We use SevenNet with SevenNet-0 to calculate the surface energy and mean nearest-neighbour distance of 14 films with (100) faces. The table shows the results.

| crystal | crystal structure | film | surface energy (J/m²) | mean nearest-neighbour distance (Å) |
|---|---|---|---|---|
| Sn2SeS(100) | Pmn2_1 | 6.2 Å | 0.3 | 2.594 |
| MgZnF4(100) | Cmmm | 6.7 Å | 0.4 | 1.985 |
| ZrTiO4(100) | Pmma | 7.8 Å | 0.6 | 1.945 |
| BaCo2Ge2(100) | I4/mmm | 5.9 Å | 0.7 | 2.506 |
| YCuAs2(100) | P4/nmm | 3.9 Å | 0.8 | 2.568 |
| Y3Al2(100) | P4_2/mnm | 8.2 Å | 0.9 | 2.989 |
| PdSi(100) | Pnma | 13.9 Å | 1.1 | 2.470 |
| IrO2(100) | rutile | 11.2 Å | 1.1 | 1.956 |
| HfO2(100) | P4_2/nmc | 8.8 Å | 1.4 | 2.068 |
| NiGe(100) | Pnma | 8.1 Å | 1.4 | 2.400 |
| Fe3Ni2Pt(100) | Cmmm | 5.5 Å | 1.9 | 2.484 |
| Fe2Co(100) | Fmmm | 5.6 Å | 2.1 | 2.398 |
| Al5Co2Rh3(100) | C2/m | 12.0 Å | 2.3 | 2.471 |
| Hf3Si2(100) | P4/mbm | 10.5 Å | 2.4 | 2.620 |

In this table, the surface energy and the mean nearest-neighbour distance show no clear relation. The largest mean nearest-neighbour distance we find is that of Y3Al2(100), 2.989 Å, and the smallest mean nearest-neighbour distance is that of ZrTiO4(100), 1.945 Å.